# Worked example with crystals of space group R3m and their bulk modulus and elastic constant C13

In this example we computed the bulk modulus and elastic constant C13 of 10 crystals of space group R3m. Every calculation used PET-OMat-S and was run in UPET.

\begin{tabular}{lrr}
\hline
crystal & bulk modulus (GPa) & C13 (GPa) \\
\hline
Mg2TeS & 42.1 & 27.5 \\
TiTa2Nb2N5 & 274.8 & 265.8 \\
FeCo2Pd2 & 174.6 & 119.7 \\
HfSiC2 & 159.0 & 94.8 \\
Cd5Hg3Se4S4 & 46.8 & 31.6 \\
Al5In2Sb2As5 & 55.7 & 30.9 \\
Fe2Pt2SnSb & 119.7 & 96.3 \\
HfFe2MoSb2 & 139.7 & 99.3 \\
GaAuTe2 & 41.5 & 22.7 \\
Cr3PO7 & 143.4 & 119.6 \\
\hline
\end{tabular}

- The highest bulk modulus in the table belonged to TiTa2Nb2N5, with 274.8 GPa, and the lowest to GaAuTe2, with 41.5 GPa.
- As a rule, a higher bulk modulus went along with a higher elastic constant C13 in this table. The rule was a tendency, and it had exceptions.
- The trend did not hold for every pair. HfSiC2 had the higher bulk modulus (159.0 GPa against 139.7 GPa), yet its elastic constant C13 (94.8 GPa) was lower than that of HfFe2MoSb2 (99.3 GPa).